Listed here are 9 crystals that contain aluminium with their formation energy, density and mean nearest-neighbour distance. The values come from calculations with r2SCAN, run in the unnamed plane-wave code.

| crystal | formation energy (eV/atom) | density (g/cm³) | mean nearest-neighbour distance (Å) |
|---|---|---|---|
| AlB2N3 (R3) | -1.107 | 3.4 | 1.617 |
| Al3Ga3AsN5 (P3m1) | -0.775 | 4.8 | 1.954 |
| LuYAl2O6 (I-42m) | -3.563 | 6.9 | 1.955 |
| Ti3CrAlN5 (Cm) | -1.559 | 5.3 | 2.040 |
| TaAlPb2O6 (Pmm2) | -2.421 | 9.7 | 2.053 |
| Sr4VAlO8 (C2/m) | -3.099 | 5.1 | 2.074 |
| Y2Sc2AlIn3N8 (P2) | -1.070 | 6.3 | 2.226 |
| Al6CoNiRu (P3m1) | -0.328 | 4.6 | 2.439 |
| K2NaAlAs2 (Ibam) | -0.734 | 2.8 | 2.872 |

TaAlPb2O6 shows the highest density in the table (9.7 g/cm³), while K2NaAlAs2 shows the lowest (2.8 g/cm³). Crystals with a higher formation energy tend to have a lower density. Al3Ga3AsN5 runs against this tendency: its formation energy of -0.775 eV/atom is higher than that of AlB2N3 (-1.107 eV/atom), yet its density, 4.8 g/cm³, is higher than the 3.4 g/cm³ of AlB2N3. The 3 crystals that contain oxygen have a mean density of 7.2 g/cm³. The others average 4.5 g/cm³.